Calculated effective hole mass and effective electron mass of crystals that contain magnesium

Calculations with AM05 in SIESTA were carried out for 21 crystals that contain magnesium. The table gives the resulting effective hole mass and effective electron mass.

```
crystal       structure  hole mass (mₑ)  electron mass (mₑ)
Mg3Hg3Se5S           Cm             0.2                0.06
MgCd4HgSe4S2         Cm             0.3                0.09
Mg3Hg3SeS5           Cm             0.3                0.10
MgCd4HgSe3S3         Cm             0.3                0.10
Mg3AsP             Cmme             0.4                0.11
Mg2Zn3Se5           R3m             0.3                0.12
Mg3Zn3Te5Se        P31m             0.4                0.13
MgZnSe2          P6_3mc             0.4                0.13
MgZn3Te2Se2        P3m1             0.3                0.13
MgZn4Se2S3          R3m             0.4                0.15
MgCdSeS            P3m1             0.5                0.17
MgCdO2             P3m1             0.6                0.19
Mg4GaInAg2S8       Amm2             1.0                0.21
Mg3Te2Se          P-3m1             0.3                0.22
MgIn2O4          spinel             1.5                0.24
MgZnO2             P3m1             0.9                0.26
Mg3CdO4            P3m1             1.1                0.30
Mg3ZnSi2O8         R-3m             1.4                0.34
Mg4ZnCdO6         P-3m1             1.2                0.34
MgPbS2             P3m1             0.7                0.48
Mg4ZnSnO6         P-3m1             1.6                0.79
```

The effective electron mass ranges from 0.06 mₑ for Mg3Hg3Se5S to 0.79 mₑ for Mg4ZnSnO6. There is a general tendency for the effective hole mass to be larger in crystals whose effective electron mass is larger. Mg3Te2Se and Mg3AsP run against this tendency. Mg3Te2Se has the larger effective electron mass of the two (0.22 mₑ against 0.11 mₑ), yet its effective hole mass is smaller (0.3 mₑ against 0.4 mₑ). Averaged over the 11 crystals that contain selenium, the effective electron mass is 0.13 mₑ. For the others the average is 0.33 mₑ.

These results do not indicate whether every crystal listed can be prepared, and some are purely hypothetical.